# Defect formation energy, gap between filled and empty levels and maximum shift of a host atom of point defects in crystals that contain platinum

Let me start with what is in the table: 6 point defects in crystals that contain platinum and their defect formation energy, gap between filled and empty levels and maximum shift of a host atom, each value from a GPAW 26.7.0 calculation with PBEsol.

| crystal | crystal structure | defect | defect formation energy (eV) | gap between filled and empty levels (eV) | max. shift of a host atom (Å) |
|---|---|---|---|---|---|
| PtSeS | – | S-on-Se antisite, sheet, cell of 36 atoms | -0.14 | 1.502 | 0.0 |
| K2PtF6 | P-3m1 | F interstitial, cell of 28 atoms | 0.71 | 0.453 | 0.8 |
| PtP2 | Pa-3 | H interstitial, cell of 25 atoms | 1.96 | 0.000 | 0.5 |
| PtS | P4_2/mmc | Pt interstitial, +1.5% biaxial strain in the (001) plane, cell of 33 atoms | 2.99 | 0.289 | 1.2 |
| NiPtF6 | R-3 | Pt-on-Ni antisite, cell of 32 atoms | 3.55 | 0.000 | 0.1 |
| YPtBi | half-Heusler | Bi interstitial, cell of 25 atoms | 3.77 | 0.000 | 0.2 |

On the whole, defect formation energy and gap between filled and empty levels pull in opposite directions, in the sense that crystals whose defect formation energy is higher mostly have a smaller gap between filled and empty levels. Not every pair fits. With 2.99 eV, the Pt interstitial in PtS has a higher defect formation energy than the H interstitial in PtP2 (1.96 eV), and still its gap between filled and empty levels of 0.289 eV is larger than that of the H interstitial in PtP2, 0.000 eV. Every defect is neutral. Its energy is for atoms exchanged with the pure elements.